Calculated defect formation energy and maximum shift of a host atom of antimony interstitials

For 6 antimony interstitials, the defect formation energy and maximum shift of a host atom were calculated with PET-OMat-S, using UPET 0.3.1, and the results are collected in the following table.

\begin{tabular}{lrrrr}
\hline
crystal & crystal structure & defect & defect formation energy (eV) & max. shift of a host atom (Å) \\
\hline
Al3GaSb2As2 & Amm2 & Sb interstitial, cell of 33 atoms & 3.04 & 2.01 \\
Al5GaSb6 & P3m1 & Sb interstitial, cell of 37 atoms & 2.92 & 1.43 \\
PdSb2 & Pa-3 & Sb interstitial, cell of 25 atoms & 2.80 & 1.30 \\
GaSb & wurtzite & Sb interstitial, cell of 37 atoms & 2.55 & 2.35 \\
SrZrPd2Sb2 & R3m & Sb interstitial, cell of 25 atoms & 2.12 & 0.60 \\
Pd2BiSb & P-6m2 & Sb interstitial, cell of 33 atoms & 1.44 & 2.58 \\
\hline
\end{tabular}

Of the crystals listed, the Sb interstitial in Al3GaSb2As2 has the highest defect formation energy, at 3.04 eV, and the Sb interstitial in Pd2BiSb the lowest defect formation energy, at 1.44 eV. Within this set of crystals, the defect formation energy does not appear to depend on the maximum shift of a host atom in any systematic way. All defects are taken to be neutral. Their energies are given for atoms exchanged with the pure elements.